## Crystals of space group R-3m compared by Fermi velocity and density of states near the Fermi level

The Fermi velocity and density of states near the Fermi level listed here for 15 crystals of space group R-3m are calculated values (r2SCAN, GPAW). All crystal structures had been relaxed with PBEsol before these calculations. The mean atomic mass is taken from the formula, not computed.

| crystal | mean Fermi velocity (×10⁵ m/s) | mean atomic mass (u) | DOS within 0.2 eV of the Fermi level (states/eV per atom) |
|---|---|---|---|
| AlCuTe2 | 5.7 | 86 | 0.40 |
| In2PCl | 5.9 | 74 | 0.35 |
| CoPd | 3.9 | 83 | 0.99 |
| TiNbSi2 | 3.8 | 49 | 0.56 |
| AlCu | 9.8 | 45 | 0.29 |
| TiNbGe2 | 3.6 | 72 | 0.60 |
| HfTi | 3.9 | 113 | 1.47 |
| AlPt | 10.6 | 111 | 0.24 |
| Ga2SbCl | 6.0 | 74 | 0.41 |
| AlCo | 3.3 | 43 | 0.77 |
| TiNbC2 | 6.6 | 41 | 0.30 |
| RhMo | 6.3 | 99 | 0.86 |
| Ga2SbBr | 6.4 | 85 | 0.43 |
| In2AsP | 6.9 | 84 | 0.50 |
| AgSbTe2 | 6.8 | 121 | 0.23 |

A higher density of states near the Fermi level generally goes with a lower Fermi velocity here, though not in every case. Not every pair fits. Although the density of states near the Fermi level of In2AsP is higher than that of In2PCl (0.50 states/eV per atom, 0.35 states/eV per atom), its Fermi velocity, 6.9 ×10⁵ m/s, is higher than the 5.9 ×10⁵ m/s of In2PCl. The density of states near the Fermi level is highest for HfTi (1.47 states/eV per atom) and lowest for AgSbTe2 (0.23 states/eV per atom). Going down the group in TiNbC2 0.30 states/eV per atom, TiNbSi2 0.56 states/eV per atom, TiNbGe2 0.60 states/eV per atom, each substitution increases the density of states near the Fermi level.